## Fermi velocities of crystals of three elements

I calculated the Fermi velocities of 10 crystals of three elements with PBE. The program used was Elk. The results are collected in the table. Before these calculations, all structures were relaxed with PBEsol. The mean atomic mass is not a calculated result. It follows directly from the chemical formula.

| crystal | structure | mean atomic mass (u) | mean Fermi velocity (×10⁵ m/s) |
|---|---|---|---|
| NaCdO2 | P4/mmm | 41.8 | 2.0 |
| TiMoC2 | P-3m1 | 42.0 | 3.1 |
| Ca2LiIn | Heusler | 50.5 | 3.5 |
| ZrNbN2 | P-6m2 | 53.0 | 4.3 |
| AlGaCu | half-Heusler | 53.4 | 11.7 |
| Co2GeP | P-6m2 | 55.4 | 5.1 |
| LiWO2 | R-3m | 55.7 | 8.2 |
| HfTiN2 | P-6m2 | 63.6 | 4.2 |
| TiWN | P3m1 | 81.9 | 5.4 |
| CdAg2Au | Heusler | 131.3 | 13.6 |

Most crystals with a higher mean atomic mass also show a higher Fermi velocity. This does not have to hold for every pair. One exception can be seen when HfTiN2 is compared with AlGaCu. HfTiN2 has the higher mean atomic mass, 63.6 u against 53.4 u. But its Fermi velocity is lower, 4.2 ×10⁵ m/s against 11.7 ×10⁵ m/s. In mean atomic mass, ZrNbN2 and AlGaCu are very close, at 53.0 u and 53.4 u. In Fermi velocity, they are far apart, at 4.3 ×10⁵ m/s and 11.7 ×10⁵ m/s.